## Computed density of states near the Fermi level and work function: films with (110) faces

In this example we computed the density of states near the Fermi level and work function of 9 films with (110) faces. Every calculation used RPBE and was run in SIESTA 5.4.2. Before these calculations, the crystal structures had been relaxed with PBEsol.

```
crystal         crystal structure    film  DOS within 0.2 eV of the Fermi level (states/eV per atom)  work function (eV)
CaHfZnIr(110)               F-43m   4.7 Å                                                        1.0               1.959
TiH2(110)                fluorite   9.3 Å                                                        0.6               2.513
ScN(110)                rock salt  11.1 Å                                                        0.1               2.549
TaNbC2(110)                P4/mmm   8.9 Å                                                        0.4               3.247
PtGe2(110)                   Pnnm  12.7 Å                                                        0.3               4.095
Ti2TaAl3(110)                Pmmm   4.6 Å                                                        1.3               4.141
CrN(110)                rock salt   4.3 Å                                                        0.7               4.316
ReMoTe2S2(110)               Imm2  15.0 Å                                                        0.3               4.441
Al2CoIr(110)              Heusler   4.1 Å                                                        1.1               4.614
```

Sorting the crystals by density of states near the Fermi level did not put the work function in any clear order.